This table covers 13 crystals of space group Pmm2 that contain germanium. It shows longitudinal speed of sound, density and shear modulus. Each value is a PET-OMat-S result from UPET.

```
crystal,longitudinal speed of sound (km/s),density (g/cm³),shear modulus (GPa)
ZrTaSiGe,4.7,8.8,40.74
TiTaSiGe,5.0,8.5,51.89
Zn3Ag3Ge2,3.3,8.0,11.61
GeSnPbC,3.3,7.0,18.54
NiPdGe2,4.4,8.7,36.84
Ge2SnAs,3.9,6.4,26.59
ZrVSiGe,5.5,6.1,48.60
TiWGe2,4.9,9.8,59.66
V2GeSnH2,5.6,7.0,72.91
Ge5Pb3,2.8,6.6,11.51
NiMoSiGe,5.5,7.8,51.46
Ni6Si5Ge,6.0,6.6,52.11
RuMoSiGe,5.7,8.8,61.00
```

Look at shear modulus and longitudinal speed of sound side by side. A higher shear modulus usually comes with a higher longitudinal speed of sound. TiWGe2 goes against this. Its shear modulus is higher than that of ZrVSiGe, 59.66 GPa against 48.60 GPa. Yet its longitudinal speed of sound is lower: 4.9 km/s against 5.5 km/s. The same happens with V2GeSnH2 and Ni6Si5Ge. Here V2GeSnH2 has a higher shear modulus (72.91 GPa, compared with 52.11 GPa for Ni6Si5Ge). Its longitudinal speed of sound, however, is lower. The values are 5.6 km/s for V2GeSnH2 and 6.0 km/s for Ni6Si5Ge.